Listed are 12 crystals of space group C222 with their minimum optical phonon frequency, maximum zone-centre phonon frequency without LO shift and volume per atom, as calculated by PET-OMat-S in UPET.

```
crystal,min. optical phonon at Γ (cm⁻¹),"max. phonon at Γ, no LO shift (cm⁻¹)",volume per atom (Å³)
ScNb2VO8,53.10,832,13.3
Zr3HfO8,118.65,772,14.5
HfTi2VO8,-266.87,752,12.3
Y2Sc5AlN8,-75.66,689,12.1
ZrTaW2Si8,107.27,445,14.6
Ta2NbSi6,113.98,395,14.7
Ti2Al6Mo,-79.99,344,16.3
Mg4Sc2NbVSb4,51.93,316,21.6
V2Zn5Pt,49.89,242,14.5
Zn3Te2Se,51.45,193,24.8
NiCuSn8,44.26,174,24.1
Ga8AuSb,25.70,173,20.8
```

The highest maximum zone-centre phonon frequency without LO shift in the table is found for ScNb2VO8 (832 cm⁻¹), the lowest for Ga8AuSb (173 cm⁻¹). Crystals with a larger volume per atom tend to have a lower maximum zone-centre phonon frequency without LO shift, though not without exceptions. One departure from this is found for Ta2NbSi6 compared with V2Zn5Pt. The volume per atom is larger for Ta2NbSi6 (14.7 Å³ against 14.5 Å³), but the maximum zone-centre phonon frequency without LO shift is higher (395 cm⁻¹ against 242 cm⁻¹). For Zr3HfO8 (14.5 Å³) and Ta2NbSi6 (14.7 Å³), the volume per atom is nearly the same, whereas the maximum zone-centre phonon frequency without LO shift is 772 cm⁻¹ for the former and 395 cm⁻¹ for the latter.

Negative entries in the phonon frequency table stand for imaginary frequencies, which indicate that the structure is not stable in the form given.